This table holds calculated values of change in volume per atom, distance to the site's neighbours and density of states near the Fermi level for 11 point defects in crystals that contain copper. The calculations used r2SCAN and were run in the unnamed plane-wave code.

```
crystal    crystal structure                      defect  change in volume (%)  mean distance to neighbours (Å)  DOS within 0.4 eV of the Fermi level (states/eV per atom)
Cu                       fcc                     6.25% V                 2.336                           2.5685                                                       0.38
Cu2AuSn3                  Cm                    16.7% Pb                 1.723                           2.8159                                                       0.34
Cu3Pd             Cu3Au type                     3.7% Au                 1.527                           2.6685                                                       0.34
CuPd2Sn                 Pmmm                    12.5% Au                 1.516                           2.8578                                                       0.44
LaCuO3                  R-3c  Zn-doped, cell of 40 atoms                 0.628                           2.0199                                                       0.24
SrCu2O3                 Cmmm                     5.56% F                 0.613                           2.0888                                                       0.31
Al4Cu15               P4/mmm                    3.33% Li                 0.273                           2.5927                                                       0.29
Al3NiCuPt                R3m  Zn-doped, cell of 24 atoms                -0.134                           2.6934                                                       0.49
Cu2Se                   Cmcm                    12.5% As                -0.292                           2.3272                                                       0.12
YMgCu                  P-62m                    16.7% Lu                -1.013                           3.1411                                                       0.76
CuAsS                   Pnma   N-doped, cell of 24 atoms                -3.666                           1.9270                                                       0.18
```

The density of states near the Fermi level and the distance to the site's neighbours tend to move together. Where the density of states near the Fermi level is higher, the distance to the site's neighbours is mostly larger too. Zn-doped LaCuO3 and Cu2Se with 12.5% As go against this tendency. Zn-doped LaCuO3 has the higher density of states near the Fermi level (0.24 states/eV per atom against 0.12 states/eV per atom), yet its distance to the site's neighbours, 2.0199 Å, is smaller than that of Cu2Se with 12.5% As, 2.3272 Å. The distance to the site's neighbours spans from 1.9270 Å for N-doped CuAsS to 3.1411 Å for YMgCu with 16.7% Lu.